The following table gives calculated values for 10 crystals of space group P-6m2: the density, density of states near the Fermi level, formation energy and Fermi velocity, obtained with r2SCAN in the unnamed code.

| crystal | density (g/cm³) | DOS within 0.2 eV of the Fermi level (states/eV per atom) | formation energy (eV/atom) | mean Fermi velocity (×10⁵ m/s) |
|---|---|---|---|---|
| BaAlGe | 4.604 | 0.48 | -0.5736 | 4.9 |
| TaMoCN | 10.224 | 0.46 | -0.4206 | 5.1 |
| NbMoN2 | 8.606 | 0.46 | -0.8421 | 4.8 |
| Be3Sn | 4.237 | 0.43 | 0.8273 | 8.0 |
| TiAl2Cu | 4.633 | 0.42 | -0.2589 | 4.2 |
| TiTaSi2 | 7.714 | 0.39 | -0.3615 | 7.1 |
| CdSiN2 | 5.496 | 0.39 | 0.6737 | 4.0 |
| Ti2CN | 4.383 | 0.35 | -1.3658 | 4.6 |
| TaInS2 | 7.146 | 0.34 | -1.0269 | 5.1 |
| AlCu3 | 7.330 | 0.20 | -0.0588 | 8.9 |

Of the crystals in the table, TaMoCN has the highest density (10.224 g/cm³) and Be3Sn has the lowest density (4.237 g/cm³). No clear connection between the density and the Fermi velocity can be read from this table.